We consider 7 crystals of the CsCl type. Their maximum zone-centre phonon frequency without LO shift, volume per atom, density and net spin moment per atom were computed in SIESTA at the PBEsol level and are listed below.

```
crystal  max. phonon at Γ, no LO shift (cm⁻¹)  volume per atom (Å³)  density (g/cm³)  net moment per atom (μB)
CoCu                                   294.74                10.923            9.310                      0.73
FeMo                                   169.09                13.215            9.537                      0.96
MnFe                                   270.22                10.707            8.591                      1.54
CuRh                                   246.66                12.567           10.997                      0.41
FeRh                                   202.32                13.117           10.049                      2.11
FeCo                                   249.81                11.038            8.633                      2.26
MnRu                                   230.93                12.932           10.016                      1.53
```

Among these crystals, the volume per atom of FeMo is largest, namely 13.215 Å³. That of MnFe is smallest, namely 10.707 Å³. The maximum zone-centre phonon frequency without LO shift and the volume per atom tend to move in opposite directions. Where the maximum zone-centre phonon frequency without LO shift is higher, the volume per atom is mostly smaller. Compare CoCu and MnFe. The maximum zone-centre phonon frequency without LO shift of CoCu is higher, at 294.74 cm⁻¹ against 270.22 cm⁻¹. Yet its volume per atom is larger: 10.923 Å³ against 10.707 Å³.